The table lists the defect formation energy and outward shift of the neighbours of 18 indium vacancies, calculated with SevenNet-l3i5+D3(BJ) in SevenNet.

```
crystal      crystal structure                                               defect  defect formation energy (eV)  mean outward shift of neighbours (Å)
AlIn5N6                   P3m1           In vacancy (site 2 of 5), cell of 35 atoms                         6.752                                 0.146
AlGaIn2O6                   Cm           In vacancy (6-fold site), cell of 29 atoms                         6.903                                 0.132
Al2InN3                     Cm           In vacancy (site 2 of 2), cell of 35 atoms                         6.399                                 0.087
Sc2Al2InN5                 R3m                         In vacancy, cell of 39 atoms                         2.956                                 0.074
GaIn3Se2S2                 R3m  In vacancy (next to 1 Ga and 3 S), cell of 31 atoms                         3.058                                 0.047
GaInCu2O4                 Pmma                         In vacancy, cell of 31 atoms                         5.627                                 0.046
AlIn2N3                   P3m1           In vacancy (site 2 of 4), cell of 35 atoms                         6.904                                 0.046
AlGaIn3N5                  R3m           In vacancy (site 2 of 3), cell of 29 atoms                         6.331                                 0.040
AlGaInN3                  P3m1           In vacancy (site 2 of 2), cell of 35 atoms                         5.511                                 0.005
GaIn5Sb2P4                C222           In vacancy (site 3 of 3), cell of 23 atoms                         2.909                                -0.191
InP                zinc blende                         In vacancy, cell of 31 atoms                         2.589                                -0.223
AlIn3P4                  P-43m                         In vacancy, cell of 31 atoms                         3.300                                -0.264
Ga2In4As3P3                 Cm           In vacancy (site 4 of 4), cell of 23 atoms                         2.291                                -0.329
AlInSbAs                   R3m                         In vacancy, cell of 27 atoms                         1.637                                -0.372
InAs               zinc blende                         In vacancy, cell of 31 atoms                         1.180                                -0.384
In2SeS                      Cm           In vacancy (site 1 of 6), cell of 35 atoms                         2.214                                -0.429
In5Sb3As2                  R3m           In vacancy (site 4 of 5), cell of 29 atoms                         1.058                                -0.429
GaInSe2                  P-6m2                         In vacancy, cell of 31 atoms                         1.699                                -0.822
```

Crystals with a higher defect formation energy mostly have a larger outward shift of the neighbours as well. The In vacancy in AlGaIn3N5 and the In vacancy in Sc2Al2InN5 go against this tendency. The In vacancy in AlGaIn3N5 has the higher defect formation energy (6.331 eV against 2.956 eV), yet its outward shift of the neighbours is smaller: 0.040 Å against 0.074 Å. Likewise, the outward shift of the neighbours of the In vacancy in AlIn2N3 is smaller than that of the In vacancy in Al2InN3 (0.046 Å against 0.087 Å), even though the In vacancy in AlIn2N3 has the higher defect formation energy, 6.904 eV against 6.399 eV. For the 6 entries that contain nitrogen, the mean outward shift of the neighbours comes to 0.066 Å. The other entries average -0.268 Å. The defects are neutral. Their energies refer to atoms exchanged with the pure elements.